**How crystals of space group Cmcm differ in density of states near the Fermi level and volume per atom**

Calculations with HSE06 in the unnamed plane-wave code give the density of states near the Fermi level and volume per atom of 6 crystals of space group Cmcm, collected in the table below.

| crystal | DOS within 0.2 eV of the Fermi level (states/eV per atom) | volume per atom (Å³) |
|---|---|---|
| HfB | 0.32 | 12.94 |
| TaSi2 | 0.32 | 14.86 |
| Cu2Pt | 0.19 | 13.17 |
| ScSi2 | 0.30 | 16.62 |
| NbSi2 | 0.31 | 14.82 |
| VSi2 | 0.29 | 12.80 |

Consider VSi2 0.29 states/eV per atom, NbSi2 0.31 states/eV per atom, TaSi2 0.32 states/eV per atom. Each step replaces one element by the one below it in the periodic table, and each step raises the density of states near the Fermi level. Set side by side, the densities of states near the Fermi level and volumes per atom in the table do not follow each other in any obvious way.